Crystals of space group P3m1: elastic constant C13, formation energy and mean nearest-neighbour distance

Calculations with PET-OMAD-S in UPET 0.3.1 supply the elastic constant C13, formation energy and mean nearest-neighbour distance of 15 crystals of space group P3m1, which the following table sets side by side. The mean atomic mass does not come from the calculations. It follows directly from the chemical formula.

```
crystal      mean atomic mass (u)  C13 (GPa)  formation energy (eV/atom)  mean nearest-neighbour distance (Å)
VSi3C4                      22.91       98.3                      -0.134                               1.8942
ScAlN2                      24.99      121.2                      -1.546                               1.9405
AlGaIn4N6                   53.34       95.1                      -0.282                               2.0439
Ti2VCN2                     31.12      185.3                      -1.449                               2.0717
HfWC                       124.78      141.8                      -0.457                               2.1744
Al3In3As5P                  69.25       35.0                      -0.301                               2.4906
AlGaBiAs                    95.15       30.3                      -0.088                               2.5567
Ga2In4Sb5N                 101.79       32.4                       0.073                               2.5641
TaNbGe                     115.50      159.9                       0.047                               2.6080
HgPbSeS                    129.71       36.1                      -0.249                               2.6549
Ga2In4Sb5P                 103.21       25.3                      -0.082                               2.6629
Ga2InBiSb2                 117.79       23.6                      -0.038                               2.6866
Ga2In4Sb5As                106.87       25.1                      -0.090                               2.6879
PdPtPbSb                   157.62       89.2                      -0.339                               2.7407
AlGaIn4Sb6                 107.21       24.2                      -0.072                               2.7466
```

Between Ga2InBiSb2, at 23.6 GPa, and Ti2VCN2, at 185.3 GPa, lie the elastic constants C13 of all the other crystals. Where the mean nearest-neighbour distance is larger, the elastic constant C13 tends to be lower. The trend does not hold for TaNbGe and AlGaIn4N6. The mean nearest-neighbour distance of TaNbGe (2.6080 Å) exceeds that of AlGaIn4N6 (2.0439 Å), while the elastic constant C13 of TaNbGe (159.9 GPa) is higher than the 95.1 GPa of AlGaIn4N6. Compare PdPtPbSb with AlGaBiAs and the rule fails again. The mean nearest-neighbour distance is larger for PdPtPbSb, 2.7407 Å rather than 2.5567 Å. The elastic constant C13, however, is higher for PdPtPbSb: 89.2 GPa, where AlGaBiAs has 30.3 GPa. The mean nearest-neighbour distance barely separates AlGaIn4N6 (2.0439 Å) from Ti2VCN2 (2.0717 Å). The elastic constant C13 does, with 95.1 GPa against 185.3 GPa.